### Exercise: work function and density of states near the Fermi level for a set of films with (010) faces that contain iridium

We begin with a table of 7 films with (010) faces that contain iridium, giving the work function and density of states near the Fermi level of each as calculated with LDA in the program SIESTA. It should be borne in mind that the atomic positions and cell shapes come from a prior relaxation with PBEsol.

```
crystal        crystal structure    film  work function (eV)  DOS within 0.2 eV of the Fermi level (states/eV per atom)
PtIrSi2(010)              Pmc2_1  18.1 Å               4.791                                                      0.175
TiIrSi(010)                 Pnma   3.8 Å               4.609                                                      0.895
RhIr3(010)                  C2/m   4.1 Å               4.629                                                      1.730
AgIrTe4(010)              P2_1/c  13.2 Å               4.744                                                      0.340
PtIrSiGe(010)             P2_1/m   3.6 Å               4.806                                                      0.452
Pd2RhIr(010)                C2/m   4.1 Å               4.835                                                      1.772
Al3Ir(010)                  C2/m   4.4 Å               4.419                                                      0.709
```

At one end of the range of work functions stands Pd2RhIr(010), with 4.835 eV. At the other end is Al3Ir(010), with 4.419 eV. The density of states near the Fermi level does not follow the work function in any obvious way here.